For 14 crystals that contain zinc, we calculated minimum direct gaps with r2SCAN+D3(BJ) in VASP. The results are in the table. All crystal structures had been relaxed with r2SCAN before these calculations. Unlike the other columns, the mean atomic mass follows directly from the formula.

```
crystal     structure  mean atomic mass (u)  minimum direct gap (eV)
Zn4TeSe2S        P3m1                  72.4                    0.867
Zn6TeSe3S2       P3m1                  68.4                    0.821
Zn3CdO4          Pmm2                  46.6                    0.680
Zn2TeSe          P3m1                  84.3                    0.995
ZnAg2SiSe4        I-4                  78.1                    1.383
MgZn2O3         P-3m1                  33.8                    2.586
Zn5PbSe6         P3m1                  84.0                    1.339
ZnCu2SiSe4        I-4                  67.1                    1.131
Zn3CdSe4         Pmm2                  78.1                    1.535
Zn3CdS4          Pmm2                  54.6                    2.255
Zn3CdTe4         Pmm2                 102.4                    1.534
ZnSnAsP          Pmm2                  72.5                    0.405
Zn3TeSeS         Imm2                  72.5                    1.615
ZnSiP2          I-42d                  38.9                    1.567
```

We see no clear link between the mean atomic mass and the minimum direct gap here.